### Surface energy and mean nearest-neighbour distance of films that contain nickel

The table below lists the surface energy and mean nearest-neighbour distance of 15 films that contain nickel, all calculated with PET-OMat-S in UPET 0.3.1.

| crystal | crystal structure | film | surface energy (J/m²) | mean nearest-neighbour distance (Å) |
|---|---|---|---|---|
| BeFeNiSi(110) | F-43m | 5.7 Å | 2.0 | 2.2980 |
| GaNi2As(100) | Pmn2_1 | 5.2 Å | 1.2 | 2.3374 |
| HfNi2Si2(100) | I4/mmm | 3.7 Å | 2.0 | 2.3375 |
| NiPdSiGe(100) | Pmn2_1 | 8.4 Å | 1.2 | 2.3497 |
| Fe2CoNi(100) | Imm2 | 3.7 Å | 2.3 | 2.3750 |
| NiTeSe(11-20) | P3m1 | 7.5 Å | 0.6 | 2.3894 |
| AlNiCu(010) | Cm | 5.5 Å | 1.7 | 2.4189 |
| Al3Ni2(0001) | P-3m1 | 19.6 Å | 1.7 | 2.4311 |
| TiNi(010) | P2_1/m | 8.0 Å | 2.1 | 2.4436 |
| NiCu2(001) | Immm | 11.2 Å | 1.8 | 2.4788 |
| Ni3Pd2(100) | C2/m | 11.2 Å | 1.9 | 2.5084 |
| MnNi2Sb(110) | Heusler | 6.3 Å | 1.0 | 2.5460 |
| NiRe3(0001) | P6_3/mmc | 4.4 Å | 2.7 | 2.5574 |
| Sc2InNi2(100) | P4/mbm | 7.1 Å | 1.4 | 2.5772 |
| Ni2AuSn(001) | Cmcm | 4.3 Å | 1.0 | 2.5950 |

Between the mean nearest-neighbour distance and the surface energy there is no clear relation in this table. In mean nearest-neighbour distance, MnNi2Sb(110) and NiRe3(0001) hardly differ (2.5460 Å against 2.5574 Å). In surface energy, however, they are well apart, at 1.0 J/m² and 2.7 J/m². The largest mean nearest-neighbour distance in the table belongs to Ni2AuSn(001) (2.5950 Å), the smallest to BeFeNiSi(110) (2.2980 Å).